Comparison of films with (001) faces by calculated work function and surface energy

The table reports work function and surface energy for 11 films with (001) faces. These values were not measured but calculated, with PBEsol in Quantum ESPRESSO.

```
crystal      crystal structure    film  work function (eV)  surface energy (J/m²)
Pd(001)                    fcc  11.7 Å               5.274                    1.9
Si2C3(001)                C2/m   4.2 Å               5.086                    2.2
OsSi(001)                P2_13   4.7 Å               5.047                    2.8
TaW2(001)                 Fmmm  20.2 Å               4.882                    3.5
PdSb2(001)                C2/c   6.0 Å               4.704                    0.8
WSi2(001)               I4/mmm   7.8 Å               4.566                    2.8
GaBi(001)               P4/nmm  14.1 Å               4.352                    0.3
ZrSi2(001)                Cmcm   5.5 Å               4.314                    1.9
Ta2C(001)                 Pbcn   5.4 Å               3.892                    3.8
Zr2Ag(001)              I4/mmm  17.9 Å               3.838                    2.4
ZrHfN2(001)           I4_1/amd   6.8 Å               2.323                    1.7
```

Values of the work function range from 2.323 eV for ZrHfN2(001) to 5.274 eV for Pd(001). For the crystals considered here, work function and surface energy vary largely independently of each other. Averaged over the 3 crystals that contain zirconium, the work function is 3.492 eV. For the other crystals, the average is 4.725 eV.